Calculated maximum gap near the Fermi level and substitution energy of point defects in crystals that contain sulfur

This page gathers maximum gap near the Fermi level and substitution energy for 19 point defects in crystals that contain sulfur. None of these numbers are measured. They come from PBE+D3(BJ) calculations run in VASP.

```
crystal,crystal structure,defect,max. gap near the Fermi level (eV),substitution energy (eV)
Pd3P2S8,P-3m1,"Sb-doped, cell of 26 atoms",1.02,1.2
Ga4SeS3,P3m1,"Cl-doped, cell of 32 atoms",0.91,0.6
SiSeS,Pban,"Br-doped, cell of 48 atoms",0.74,0.7
PtSnS4,P3m1,"In-doped, cell of 36 atoms",0.73,0.7
WSeS,C2/m,"As-doped, cell of 24 atoms",0.67,2.1
HfSeS,P2_1/m,"Cl-doped, cell of 24 atoms",0.64,0.0
HfS2,CdI2 type,"P-doped, +1.6% biaxial strain in the (0001) plane, cell of 27 atoms",0.62,2.7
W2Mo2SeS7,Cm,"Cl-doped, cell of 24 atoms",0.57,1.5
GaInSeS,P3m1,"Zn-doped, cell of 32 atoms",0.54,0.6
WS2,P6_3/mmc,"Br-doped, +2.4% biaxial strain in the (0001) plane, cell of 24 atoms",0.51,1.9
TiSnS4,P-3m1,"N-doped, −0.8% biaxial strain in the (0001) plane, cell of 24 atoms",0.46,1.6
Sn2SeS3,P3m1,"Ga-doped, +1% biaxial strain in the (0001) plane, cell of 24 atoms",0.45,0.8
MoS2,P6_3/mmc,"Nb-doped, +1.5% biaxial strain in the (0001) plane, cell of 24 atoms",0.44,-0.6
MoSeS,P-6m2,"Bi-doped, cell of 24 atoms",0.34,5.3
SnSeS,P3m1,"P-doped, cell of 27 atoms",0.34,1.8
HfSnSe3S,P3m1,"Te-doped, cell of 24 atoms",0.27,0.8
SnS2,CdI2 type,"Sb-doped, cell of 27 atoms",0.25,1.1
PtSeS,P3m1,"Al-doped, cell of 24 atoms",0.20,-0.9
Bi3Te2S,P-3m1,"I-doped, cell of 36 atoms",0.20,0.1
```

Sorting by substitution energy does not bring any clear order into maximum gap near the Fermi level for this set. The defect energies are for neutral defects, with atoms exchanged with the pure elements.